We calculated band gaps for 6 crystals that contain oxygen. The method was M08-SO. The program was VASP. The results are listed below. Before these calculations, all structures had been relaxed with HSE06. Mean atomic masses were not calculated by the method. They are taken from the formula.

```
crystal     structure  mean atomic mass (u)  band gap (eV)
SnO2           rutile                  50.2            6.2
BaGa2O4        P6_322                  48.7            7.0
Ba2AlGa3O8         P3                  45.6            7.1
BaAlGaO4         P6_3                  42.6            7.2
Ba2Al3GaO8         P3                  39.5            7.3
BaAl2O4        P6_322                  36.5            7.4
```

Sorted by band gap, the crystals stand in exactly the reverse order of that by mean atomic mass.